### Crystals of space group P6_3/mmc that contain phosphorus: density and mean nearest-neighbour distance

For 9 crystals of space group P6_3/mmc that contain phosphorus, we calculated the density and mean nearest-neighbour distance with PET-MAD-S 1.6 in UPET, and the results are collected in the table below. Only the mean atomic mass is derived from the formula, not from the calculations.

```
crystal,density (g/cm³),mean atomic mass (u),mean nearest-neighbour distance (Å)
Li3P,1.46,12.95,2.473
K3P,1.75,37.07,3.307
Na3P,1.80,24.99,2.873
AlP,2.47,28.98,2.365
ScP,3.28,37.97,2.666
CaCuP,4.07,44.87,2.556
CaIn2P2,4.42,66.33,2.690
ZrP,5.44,61.10,2.620
SrPdP,5.67,75.00,2.686
```

K3P shows the largest mean nearest-neighbour distance in the set, 3.307 Å, and AlP the smallest, 2.365 Å. In the present data, mean nearest-neighbour distance and mean atomic mass vary largely independently of each other. Similar mean nearest-neighbour distances do not guarantee similar mean atomic masses: ScP and SrPdP have mean nearest-neighbour distances of 2.666 Å and 2.686 Å but mean atomic masses of 37.97 u and 75.00 u.